Table of maximum shift of a host atom and outward shift of the neighbours for point defects in crystals that contain indium

The data set covers 6 point defects in crystals that contain indium. For each of them the maximum shift of a host atom and outward shift of the neighbours were calculated in VASP with PBEsol, and the results are listed in the table.

| crystal | crystal structure | defect | max. shift of a host atom (Å) | mean outward shift of neighbours (Å) |
|---|---|---|---|---|
| Al6InP7 | R3m | P vacancy (site 5 of 7), cell of 41 atoms | 0.41 | -0.218 |
| Ga3In2Sb2As3 | R3m | Ga-on-Sb antisite (next to 3 Ga and 1 In), cell of 30 atoms | 0.17 | -0.166 |
| Li2InNi | F-43m | In-on-Li antisite (next to 4 In and 4 Li), cell of 32 atoms | 0.13 | 0.114 |
| GaInO3 | P6_3/mmc | Ga-on-In antisite, cell of 30 atoms | 0.13 | -0.132 |
| ScZr2InN4 | R3m | Zr vacancy (site 2 of 2), cell of 31 atoms | 0.12 | 0.107 |
| LiInO | P4/mmm | In-on-Li antisite, cell of 24 atoms | 0.08 | 0.021 |

Of all entries, the In-on-Li antisite in Li2InNi has the largest outward shift of the neighbours, at 0.114 Å, while the P vacancy in Al6InP7 has the smallest outward shift of the neighbours, at -0.218 Å. The maximum shifts of a host atom and outward shifts of the neighbours in the table broadly move in opposite directions, so that a crystal with a larger maximum shift of a host atom usually has a smaller outward shift of the neighbours. Set against the In-on-Li antisite in LiInO, the In-on-Li antisite in Li2InNi breaks the pattern: with 0.13 Å its maximum shift of a host atom is larger than the 0.08 Å of the In-on-Li antisite in LiInO, but with 0.114 Å its outward shift of the neighbours is larger than the 0.021 Å of the In-on-Li antisite in LiInO.